Lithium interstitials: defect formation energy and maximum gap near the Fermi level

For 11 lithium interstitials, defect formation energy and maximum gap near the Fermi level were computed with PBEsol, using Quantum ESPRESSO, and are collected below.

<table>
<tr><th>crystal</th><th>crystal structure</th><th>defect</th><th>defect formation energy (eV)</th><th>max. gap near the Fermi level (eV)</th></tr>
<tr><td>LiF</td><td>rock salt</td><td>Li interstitial, cell of 55 atoms</td><td>5.1</td><td>8.9</td></tr>
<tr><td>Cs2LiGaF6</td><td>P-3m1</td><td>Li interstitial, cell of 31 atoms</td><td>1.1</td><td>6.0</td></tr>
<tr><td>LaYNb2O8</td><td>C2</td><td>Li interstitial, cell of 25 atoms</td><td>0.6</td><td>3.4</td></tr>
<tr><td>GaAl3N4</td><td>P-42m</td><td>Li interstitial, −3% biaxial strain in the (001) plane, cell of 33 atoms</td><td>2.4</td><td>3.0</td></tr>
<tr><td>LiH</td><td>R-3m</td><td>Li interstitial, −2.4% biaxial strain in the (111) plane, cell of 55 atoms</td><td>3.6</td><td>2.8</td></tr>
<tr><td>SrCaTi2O6</td><td>I-42m</td><td>Li interstitial, cell of 41 atoms</td><td>0.8</td><td>2.4</td></tr>
<tr><td>KLaTi2O6</td><td>P4/mmm</td><td>Li interstitial, cell of 41 atoms</td><td>0.6</td><td>2.0</td></tr>
<tr><td>Al2Ga5InN8</td><td>I-4m2</td><td>Li interstitial, cell of 33 atoms</td><td>1.7</td><td>1.7</td></tr>
<tr><td>Al4GaInP6</td><td>C222</td><td>Li interstitial, cell of 25 atoms</td><td>0.3</td><td>1.4</td></tr>
<tr><td>TiPbBi2O6</td><td>R3</td><td>Li interstitial, cell of 31 atoms</td><td>−0.7</td><td>0.8</td></tr>
<tr><td>Si</td><td>P6_3/mmc</td><td>Li interstitial, cell of 37 atoms</td><td>0.0</td><td>0.3</td></tr>
</table>

The Li interstitial in LiF has the largest maximum gap near the Fermi level of the set, 8.9 eV, while the smallest maximum gap near the Fermi level is that of the Li interstitial in Si, 0.3 eV. Crystals with a larger maximum gap near the Fermi level tend to have a higher defect formation energy as well, though not in every case. An exception is the Li interstitial in LaYNb2O8 against the Li interstitial in Al2Ga5InN8. Its maximum gap near the Fermi level is larger (3.4 eV against 1.7 eV), yet its defect formation energy is lower (0.6 eV against 1.7 eV). A further pair goes against the trend as well. Compared with the Li interstitial in LiH, the Li interstitial in Cs2LiGaF6 has the larger maximum gap near the Fermi level, 6.0 eV against 2.8 eV, but its defect formation energy, at 1.1 eV, is lower than the 3.6 eV of the Li interstitial in LiH. The 3 crystals that contain lithium have a mean maximum gap near the Fermi level of 5.9 eV, against 1.9 eV for the rest.

For the defect energies, atoms are exchanged with the pure elements and the defects are neutral.